# Films with (001) faces that contain tin: electron affinity and band gap

Below are 11 films with (001) faces that contain tin. For each one, the table shows the electron affinity and band gap that come out of our PBEsol calculations in Quantum ESPRESSO.

```
crystal         crystal structure             film  electron affinity (eV)  band gap (eV)
GeSnO4(001)                P2_1/c            9.8 Å                   6.689            0.9
CdSnO3(001)                  C2/m            7.0 Å                   6.319            1.4
ZnSnO3(001)                  C2/m           11.8 Å                   6.161            1.6
Ge2SnO6(001)                 C2/c            8.0 Å                   5.994            1.1
ZnSn2O5(001)                 Cmcm           15.4 Å                   5.714            0.8
Hf3SnO8(001)                 Immm           10.2 Å                   5.089            1.9
Sn(001)                   diamond  8.2 Å, H-capped                   4.046            0.9
La2CdSnO6(001)             P2_1/c           12.0 Å                   3.620            1.7
ZnSi2SnO6(001)               C2/c            5.1 Å                   2.813            4.0
Sc2SnO5(001)                 Cmcm           15.7 Å                   1.975            3.4
Ba2SnO4(001)               I4/mmm           19.9 Å                   1.301            2.5
```

If we compare any two crystals, the one with the larger electron affinity most often has the smaller band gap. ZnSnO3(001) breaks this: its electron affinity is 6.161 eV against 4.046 eV for Sn(001), so it has the larger electron affinity, yet its band gap of 1.6 eV is larger than the 0.9 eV of Sn(001). Now look at CdSnO3(001) and ZnSn2O5(001), which give another exception. The electron affinity of CdSnO3(001) is larger (6.319 eV versus 5.714 eV), but its band gap comes out larger than that of ZnSn2O5(001) (1.4 eV versus 0.8 eV). If we scan the band gap column, ZnSi2SnO6(001) comes out on top and ZnSn2O5(001) ends up at the bottom.